### Point defects in crystals that contain copper: change in volume per atom and distance to the site's neighbours

Below, 16 point defects in crystals that contain copper are listed together with their change in volume per atom and distance to the site's neighbours. All values were computed in GPAW 26.7.0 with PBEsol.

| crystal | crystal structure | defect | change in volume (%) | mean distance to neighbours (Å) |
|---|---|---|---|---|
| AlCu | NiAs type | 25% Au | 7.051 | 2.805 |
| Al4NiCuW2 | P4/mmm | 25% Nb | 1.266 | 2.745 |
| Al2Cu | CdI2 type | 25% Zn | -2.592 | 2.723 |
| GaCu2Bi | P-6m2 | Pb-doped, cell of 32 atoms | -0.311 | 2.698 |
| Cu3Au | P-6m2 | 25% Pt | -1.318 | 2.696 |
| NaCuSe | P4/nmm | Cd-doped, cell of 24 atoms | 4.848 | 2.684 |
| Al8CuPt3 | Cmmm | Pb-doped, cell of 24 atoms | 2.848 | 2.666 |
| AlNiCu | P3m1 | 11.1% Ge | 0.238 | 2.590 |
| InCuSe2 | I-42d | Ge-doped, cell of 32 atoms | -0.462 | 2.570 |
| GaInCu2Se4 | I-4 | Ge-doped, cell of 32 atoms | 0.816 | 2.550 |
| GaCuSe2 | I-42d | 25% Si | 0.608 | 2.440 |
| LiBeCuIr | F-43m | 12.5% Ni | -0.581 | 2.381 |
| Cu3SbS4 | I-42m | W-doped, cell of 32 atoms | -1.373 | 2.246 |
| CuBS2 | I-42d | Be-doped, cell of 32 atoms | 1.631 | 2.068 |
| ScAlCu2O4 | P-3m1 | F-doped, cell of 32 atoms | 0.386 | 1.943 |
| Cu2O | Pn-3m | 25% N | -1.025 | 1.808 |

The largest change in volume per atom in the table belongs to AlCu with 25% Au (7.051 %), the smallest change in volume per atom to Al2Cu with 25% Zn (-2.592 %). Neither a rising nor a falling trend of the change in volume per atom with the distance to the site's neighbours can be identified in these data. Pb-doped GaCu2Bi and Cd-doped NaCuSe have nearly the same distance to the site's neighbours (2.698 Å and 2.684 Å) but clearly different changes in volume per atom (-0.311 % and 4.848 %).